Maximum atomic spin moment and gap between filled and empty levels of point defects in crystals that contain zinc

This section treats 13 point defects in crystals that contain zinc. The table gives their maximum atomic spin moment and gap between filled and empty levels, each computed with PBEsol in GPAW.

```
crystal     crystal structure                                                      defect  max. spin moment of an atom (μB)  gap between filled and empty levels (eV)
MgZnCdO3                   Cm                                                      25% Ag                             0.309                                      0.07
MgZnGe2O6                  R3                                   B-doped, cell of 40 atoms                             0.142                                      0.00
ZnCl2                   I-42d                                  Ag-doped, cell of 30 atoms                             0.347                                      0.28
Zn2GeSnO6                  R3                         Zn-on-Ge antisite, cell of 40 atoms                             0.106                                      0.00
ZnAl4CdO8                  Cm                  Al vacancy (site 2 of 4), cell of 27 atoms                             0.249                                      0.00
MgZn2CdO4                  Pm                                Cd vacancy, cell of 31 atoms                             0.201                                      0.00
MgZn4BeSe6               P3m1                                  Sb-doped, cell of 36 atoms                             0.225                                      0.00
Zn2Hg2SeS3               P3m1  Se-on-Hg antisite (next to 3 S and 1 Se), cell of 32 atoms                             0.454                                      0.12
ZnS               zinc blende                                                    6.25% Co                             2.101                                      0.97
MgZnO2                     Cm                                  Mn-doped, cell of 36 atoms                             4.214                                      0.17
ZnCdSiO4           I2_12_12_1                         Zn-on-Si antisite, cell of 28 atoms                             0.230                                      0.04
Mg3ZnO4                  C2/m                  Mg vacancy (site 1 of 2), cell of 31 atoms                             0.142                                      0.00
ZnSe2                    Pa-3                                   I-doped, cell of 24 atoms                             0.242                                      0.13
```

As a rule, though not without exception, the crystals with the larger gap between filled and empty levels also show the larger maximum atomic spin moment. Compare the Zn-on-Si antisite in ZnCdSiO4 with the Al vacancy in ZnAl4CdO8. The gap between filled and empty levels of the Zn-on-Si antisite in ZnCdSiO4 is larger (0.04 eV against 0.00 eV), while its maximum atomic spin moment is smaller (0.230 μB against 0.249 μB). The tendency fails again for I-doped ZnSe2 and MgZnCdO3 with 25% Ag. I-doped ZnSe2 has the larger gap between filled and empty levels, 0.13 eV against 0.07 eV, while its maximum atomic spin moment of 0.242 μB remains smaller than the 0.309 μB we find for MgZnCdO3 with 25% Ag.